The table below lists volume per atom and formation energy for 15 crystals that contain tantalum. These are calculated values, obtained with PBEsol using VASP.

```
crystal	volume per atom (Å³)	formation energy (eV/atom)
Ta2VW3C6 (Cm)	10.5	-0.2022
TaW5 (Cmmm)	16.0	-0.0411
TaVCN (P-6m2)	11.4	-0.7634
Ta3Nb2Si5 (Immm)	16.6	-0.1517
TaSbO (C2/m)	22.7	-0.9357
Ta3VS10 (P-4)	22.2	-0.6009
Sr2TiTaO6 (Fm-3m)	12.5	-3.1843
Zr4TaNbW2C8 (P-1)	11.5	-0.6614
Hf6Ta (I4/mmm)	20.9	0.1205
Ta2Al3Co (R-3m)	14.4	-0.4023
TaNbSe5 (C2/m)	27.6	-0.3765
Ta2NbN3 (P3m1)	12.8	-0.9155
TaCl4 (P4/mcc)	30.8	-1.3230
Zr2TiTaSi8 (Amm2)	15.3	-0.6329
LuTaO4 (Immm)	12.8	-3.2398
```

The volume per atom is largest for TaCl4, with 30.8 Å³, and smallest for Ta2VW3C6, with 10.5 Å³. I could not see any consistent connection between the volumes per atom and the formation energies in this set.